The table lists Fermi velocity and density for 13 crystals of three elements, calculated with optB88-vdW in VASP 6.6.1. Unlike the other columns, the mean atomic mass needs no calculation: the formula fixes it.

```
crystal  structure  mean Fermi velocity (×10⁵ m/s)  mean atomic mass (u)  density (g/cm³)
NbMoN2        Pmm2                            4.25                    54            8.437
LiAl2Ir    Heusler                            7.77                    63            7.625
Ga2SbN        P3m1                            4.69                    69            5.753
TaNbC2        R-3m                            6.97                    74           10.862
Ga2TeS      P4/mmm                            8.64                    75            5.490
TaVH            Cm                            4.35                    78           11.352
AlRu2Mo    Heusler                            2.37                    81            9.435
TaAlNi2    Heusler                            3.53                    81           10.121
TiNbRu2    Heusler                            3.17                    86            9.286
CuAgRu        P3m1                            3.84                    91           10.399
Hf2CN         R-3m                            8.87                    96           13.127
HfTaC2        R-3m                            7.25                    96           13.454
TaCo2Ru     P4/mmm                            3.22                   100           12.822
```

- Of all entries, HfTaC2 has the highest density at 13.454 g/cm³, while Ga2TeS has the lowest at 5.490 g/cm³.
- The mean atomic mass and the density tend to rise together, with some exceptions.
- TiNbRu2 and TaNbC2 run against this: TiNbRu2 has the higher mean atomic mass (86 u against 74 u), yet its density is lower, 9.286 g/cm³ against 10.862 g/cm³.
- TiNbRu2 is less dense than TaNbC2 despite heavier atoms. The cause is the volume per atom, 15.33 Å³ for TiNbRu2 and 11.38 Å³ for TaNbC2, as density depends only on mass and volume per atom.